Computed minimum direct gap and effective electron mass for a set of crystals of three elements

The following table contains calculated values of minimum direct gap and effective electron mass for 10 crystals of three elements. The calculations were carried out in CP2K 2026.2 with PBE. For the relaxation of the crystal structures, which was done before these calculations, r2SCAN had been used.

```
crystal,structure,minimum direct gap (eV),electron mass (mₑ)
CuBiF4,R-3m,0.736,1.006
Ag4WO4,I4/mmm,0.942,0.277
SiSn3O8,C2/m,1.238,0.212
LiNbO2,P6_3/mmc,1.678,1.732
Y2Mg3As4,P-43m,1.750,0.412
ScInN2,Pmmn,1.931,0.970
NaZnF3,Pnma,3.911,0.500
ZrHfO4,Pmmn,4.227,0.967
Zr3HfO8,Pmm2,4.297,0.822
ZrGe2O6,C222,4.370,0.812
```

The largest effective electron mass in the table is found for LiNbO2 (1.732 mₑ), and the smallest effective electron mass for SiSn3O8 (0.212 mₑ). A clear link between minimum direct gap and effective electron mass is not apparent in this set of crystals.